Minimum optical phonon frequency and Debye temperature, calculated with PET-OMAD-S in UPET, for 8 crystals of space group Imm2 that contain arsenic. Values are below.

```
crystal       min. optical phonon at Γ (cm⁻¹)  elastic Debye temperature (K)
Ga3In2Sb2As3                            33.65                            235
In3SbAsP                                42.04                            221
GaIn4As5                                42.89                            241
Al3Ga2Sb4As                             45.60                            271
In2B3As5                                59.83                            372
In2BAsP2                                69.60                            348
Al3SbAs2                                73.89                            335
TaNbSbAs                               112.93                            332
```

- Debye temperature runs from 221 K for In3SbAsP up to 372 K for In2B3As5.
- Trend: higher minimum optical phonon frequency, higher Debye temperature. It holds for most rows, not all.
- One case that does not fit: TaNbSbAs against In2B3As5. The minimum optical phonon frequency of TaNbSbAs is higher (112.93 cm⁻¹ against 59.83 cm⁻¹). Its Debye temperature is lower (332 K against 372 K).
- Average Debye temperature: 249 K over the 3 crystals that contain gallium, 322 K over all others.